Using HSE06@PBE as implemented in GPAW 26.7.0, we computed the band gaps of 14 crystals that contain gallium, and the table shows them side by side. Before these calculations, the crystal structures were relaxed with PBE. One column stands apart: the mean atomic mass follows from the composition, not from the calculations.

| crystal | mean atomic mass (u) | band gap (eV) |
|---|---|---|
| Al3GaO6 (R3) | 24.7 | 6.3 |
| AlGa2N3 (Imm2) | 34.7 | 3.6 |
| AlGa2B3P6 (Cm) | 32.1 | 1.2 |
| Al5Ga2As6P (Cm) | 53.9 | 2.1 |
| Ga3InN4 (P3m1) | 47.5 | 1.4 |
| K3GaSe3 (P2_1/c) | 60.6 | 2.9 |
| Y5GaN6 (P3m1) | 49.9 | 1.8 |
| GaBP2 (I2_12_12_1) | 35.6 | 1.6 |
| AlGa2P2N (Imm2) | 40.4 | 1.1 |
| GaAlAs2 (C2) | 61.6 | 1.6 |
| AlGa2As3 (Cc) | 65.2 | 1.4 |
| Ga2S3 (R-3c) | 47.1 | 1.1 |
| Ga2InP3 (Cm) | 57.9 | 1.5 |
| ZnGa2Te4 (I-4) | 102.2 | 1.7 |

Knowing the mean atomic mass of a crystal here says little about its band gap.